The following table holds calculated values. It gives the densities of states near the Fermi level for 6 crystals of space group P2/m. The calculations used SCAN in VASP 6.6.1. All structures had already been relaxed with r2SCAN+rVV10. This is a different method from the one used for the values. The mean atomic mass is not a result of the calculations. It follows from the formula of each crystal.

```
crystal,DOS within 0.2 eV of the Fermi level (states/eV per atom),mean atomic mass (u)
MoSnTe4,0.6,120.84
MoSnSe4,0.5,88.42
ZrCrSe4,0.4,76.52
MoSnS4,0.4,57.15
ZrVSe4,0.3,76.34
TiSnS4,0.1,49.14
```

No crystal in the table has a density of states near the Fermi level above that of MoSnTe4, which is 0.6 states/eV per atom. None has a density of states near the Fermi level below that of TiSnS4, which is 0.1 states/eV per atom. As a rule, a higher mean atomic mass goes with a higher density of states near the Fermi level in this table. ZrVSe4 and MoSnS4 go against this tendency. The mean atomic mass of ZrVSe4 is higher, at 76.34 u against 57.15 u. Yet its density of states near the Fermi level is lower, at 0.3 states/eV per atom against 0.4 states/eV per atom. Going down the group in MoSnS4 0.4 states/eV per atom, MoSnSe4 0.5 states/eV per atom, MoSnTe4 0.6 states/eV per atom, the density of states near the Fermi level increases step by step. The mean density of states near the Fermi level is 0.5 states/eV per atom for the 3 crystals that contain molybdenum. It is 0.3 states/eV per atom for all other crystals.